### Formation energy and density for a set of crystals that contain tin

We report calculated formation energy and density for 9 crystals that contain tin. Calculations used PET-MAD-S 1.6 in UPET.

```
crystal            formation energy (eV/atom)  density (g/cm³)
SiGe3Sn4 (Cm)                            0.18              5.0
SnC3 (P-4m2)                             1.44              6.3
GeSn (Pmna)                              0.07              5.5
Si5Ge2Sn2C (Imm2)                        0.31              4.3
Nb5Ge2SnC2 (R3m)                         0.19              7.0
PdSn4 (Ccce)                            -0.15              8.0
SiGe2Sn (C2/m)                           0.06              4.9
SiSn3Pb (R3m)                            0.18              5.9
ZnSn2H6 (I4/mmm)                         0.51              5.2
```

- Within this table, density does not follow formation energy in any evident way.
- Crystals that contain silicon (4 in total) show a mean density of 5.0 g/cm³, compared with 6.4 g/cm³ for the others.
- The density ranges from 4.3 g/cm³ for Si5Ge2Sn2C to 8.0 g/cm³ for PdSn4.